Calculated bulk modulus and Young's modulus of crystals of space group Immm that contain molybdenum

For 8 crystals of space group Immm that contain molybdenum, unnamed-code calculations at the PBEsol level give the bulk modulus and Young's modulus shown below. Mean atomic masses are fixed by the formulas and need no calculation.

| crystal | bulk modulus (GPa) | Young's modulus (GPa) | mean atomic mass (u) |
|---|---|---|---|
| AlMo3 | 229.0 | 272 | 78.7 |
| VMo3 | 262.7 | 299 | 84.7 |
| CoWMo2Si8 | 211.6 | 347 | 54.9 |
| ZrHf2MoPb2 | 108.9 | 75 | 159.8 |
| MoB4 | 291.8 | 587 | 27.8 |
| Lu2WMoO8 | 193.3 | 207 | 63.1 |
| Ni2Mo | 260.9 | 283 | 71.1 |
| NbMo3 | 255.9 | 292 | 95.2 |

The bulk modulus is mostly higher where the Young's modulus is higher. CoWMo2Si8 and Ni2Mo break the pattern. The Young's modulus of CoWMo2Si8 is higher (347 GPa against 283 GPa), but its bulk modulus is lower (211.6 GPa against 260.9 GPa). The bulk modulus is highest for MoB4, at 291.8 GPa, and lowest for ZrHf2MoPb2, at 108.9 GPa.